The following table covers 14 crystals that contain calcium. The formation energy, band gap and mean nearest-neighbour distance given there were calculated in the unnamed plane-wave code with PBE. Band gaps calculated with PBE are usually smaller than measured ones.

| crystal | structure | formation energy (eV/atom) | band gap (eV) | mean nearest-neighbour distance (Å) |
|---|---|---|---|---|
| BaCaHf2O6 | I-42m | -3.29 | 4.117 | 2.20 |
| SrCaHf2O6 | P4/mmm | -3.23 | 3.733 | 2.24 |
| Ca2ZrTiO6 | Pmm2 | -3.14 | 3.022 | 2.00 |
| Ca2CrWO8 | I-4m2 | -2.52 | 2.801 | 1.84 |
| BaSrCa2Ti4O12 | I4/mmm | -3.09 | 1.846 | 2.11 |
| Sr3CaLiGaAs4 | Cm | -1.01 | 0.155 | 2.74 |
| CaLaRu2O6 | Fm-3m | -1.82 | 0.000 | 2.14 |
| Ca2LiAg3 | P-3m1 | -0.25 | 0.000 | 3.07 |
| Ba3Ca3GaBiO2 | P-4m2 | -1.37 | 0.000 | 2.73 |
| CaAgAs | P-62m | -0.79 | 0.000 | 2.85 |
| CaMnBiAs | I4/mmm | -0.51 | 0.000 | 2.87 |
| CaMg2HgTe4 | R3m | -0.76 | 0.000 | 3.05 |
| CaCdAg4I2N2 | I4/mmm | 0.06 | 0.000 | 2.51 |
| CaAg4Bi2 | R-3m | -0.19 | 0.000 | 2.99 |

There is a general tendency for the formation energy to be higher where the mean nearest-neighbour distance is larger. For BaCaHf2O6 and Ca2CrWO8 the tendency is reversed. The mean nearest-neighbour distance is 2.20 Å for BaCaHf2O6 and 1.84 Å for Ca2CrWO8, while the formation energy is -3.29 eV/atom and -2.52 eV/atom, so that the formation energy of BaCaHf2O6 is lower despite its larger mean nearest-neighbour distance. At 3.07 Å, the mean nearest-neighbour distance of Ca2LiAg3 is the largest in the table. That of Ca2CrWO8, at 1.84 Å, is the smallest.